Tabulated are calculated mean nearest-neighbour distance and net spin moment per atom (RPBE, the unnamed code) for 6 crystals that contain molybdenum. The column of mean atomic mass follows directly from each formula.

| crystal | structure | mean atomic mass (u) | mean nearest-neighbour distance (Å) | net moment per atom (μB) |
|---|---|---|---|---|
| Ba2MnMoO6 | I4/mmm | 52.2 | 2.18 | 0.498 |
| Ba2FeMoO6 | Fm-3m | 52.2 | 2.17 | 0.400 |
| Ba2CoMoO6 | Fm-3m | 52.6 | 2.16 | 0.300 |
| CoMo | R-3m | 77.4 | 2.67 | 0.411 |
| CoMo | P4/mmm | 77.4 | 2.56 | 0.685 |
| CoMo | CsCl type | 77.4 | 2.62 | 1.117 |

Extremes of net spin moment per atom: CoMo (CsCl type) at 1.117 μB and Ba2CoMoO6 at 0.300 μB. Crystals with a larger mean nearest-neighbour distance mostly have a larger net spin moment per atom as well.

CoMo (R-3m) and CoMo (P4/mmm) run against this trend. The mean nearest-neighbour distance of CoMo (R-3m) is larger (2.67 Å against 2.56 Å), but its net spin moment per atom is smaller (0.411 μB against 0.685 μB). A mean net spin moment per atom of 0.399 μB holds for the 3 crystals that contain oxygen, compared with 0.738 μB for the others.